Calculations with r2SCAN in VASP gave the minimum direct gap, effective hole mass and effective electron mass shown here. The table contains 8 crystals that contain strontium. The structures used here come from an earlier relaxation with PBE.

| crystal | structure | minimum direct gap (eV) | hole mass (mₑ) | electron mass (mₑ) |
|---|---|---|---|---|
| SrHfAl2O6 | P4/mmm | 3.15 | 0.9 | 0.620 |
| SrO | rock salt | 3.87 | 0.9 | 0.518 |
| Rb2BaSrBr6 | P2_1/c | 5.04 | 1.6 | 0.383 |
| Sr2SO | R-3m | 3.32 | 0.7 | 0.468 |
| BaSrHf2O6 | Fm-3m | 4.15 | 1.3 | 0.492 |
| SrF2 | Pnma | 7.84 | 2.3 | 0.492 |
| BaSrO2 | P4/mmm | 2.66 | 0.9 | 0.497 |
| Sr2SeO | R-3m | 2.82 | 0.6 | 0.462 |

The minimum direct gap and the effective hole mass tend to rise together. Where the minimum direct gap is larger, the effective hole mass is mostly larger too. Sr2SO and BaSrO2 go against this tendency. Sr2SO has the larger minimum direct gap of the two (3.32 eV against 2.66 eV). Yet its effective hole mass is smaller (0.7 mₑ against 0.9 mₑ). The largest effective hole mass in the table belongs to SrF2, at 2.3 mₑ. The smallest belongs to Sr2SeO, at 0.6 mₑ.